This table gives the mean nearest-neighbour distance and maximum zone-centre phonon frequency without LO shift of 21 crystals that contain caesium. The values come from MACE-MPA-0+D3(BJ) calculations run in MACE 0.3.16.

| crystal | structure | mean nearest-neighbour distance (Å) | max. phonon at Γ, no LO shift (cm⁻¹) |
|---|---|---|---|
| CsLuS2O8 | C2/m | 1.683 | 1218.0 |
| Cs2BaPbI6 | P4/mmm | 3.456 | 150.2 |
| Cs2Zn3TeN2 | P6/mmm | 2.430 | 684.6 |
| Cs2HgS2O6 | R-3m | 1.930 | 825.2 |
| Cs2Ag2SiGeO6 | C2 | 1.975 | 958.4 |
| CsRbPb2I6 | P4/mmm | 3.407 | 130.4 |
| Cs2CdS2O6 | R-3m | 1.922 | 847.0 |
| CsZr2BiO6 | P4/mmm | 2.249 | 777.5 |
| Cs5SeCl3 | P-62m | 3.307 | 183.1 |
| Cs3AgO | P6_3/mmc | 3.038 | 289.2 |
| Cs2ZnS2O6 | R-3m | 1.897 | 848.0 |
| Cs2RbI3 | I4/mmm | 3.714 | 78.4 |
| CsLiTa2O6 | Fm-3m | 2.187 | 860.0 |
| Cs2Sn2I3Br3 | Pmmm | 3.203 | 122.0 |
| CsPbBr2Cl | P4/mmm | 3.142 | 129.6 |
| CsAgO | Cmcm | 2.371 | 499.7 |
| Cs2Zn3N2O | P6/mmm | 2.417 | 785.4 |
| CsZnCl3 | cubic perovskite | 2.704 | 206.9 |
| Cs2BaPbCl6 | P4/mmm | 3.119 | 258.7 |
| Cs2Pt3Se2S2 | Fmm2 | 2.665 | 309.7 |
| CsRbPb2Cl6 | P4/mmm | 3.058 | 267.6 |

As a rule, a higher maximum zone-centre phonon frequency without LO shift comes with a smaller mean nearest-neighbour distance. The trend is clear but not strict. Against the trend, the mean nearest-neighbour distance of Cs2BaPbI6 is larger than that of Cs2Sn2I3Br3, at 3.456 Å against 3.203 Å. This holds although the maximum zone-centre phonon frequency without LO shift of Cs2BaPbI6 is higher, at 150.2 cm⁻¹ against 122.0 cm⁻¹.

Cs2Ag2SiGeO6 and Cs2CdS2O6 form one more exception. With 958.4 cm⁻¹, Cs2Ag2SiGeO6 has a higher maximum zone-centre phonon frequency without LO shift than Cs2CdS2O6 with 847.0 cm⁻¹. Even so, Cs2Ag2SiGeO6 has a larger mean nearest-neighbour distance, at 1.975 Å against 1.922 Å. Among these crystals, the mean nearest-neighbour distance is largest for Cs2RbI3 (3.714 Å). It is smallest for CsLuS2O8 (1.683 Å).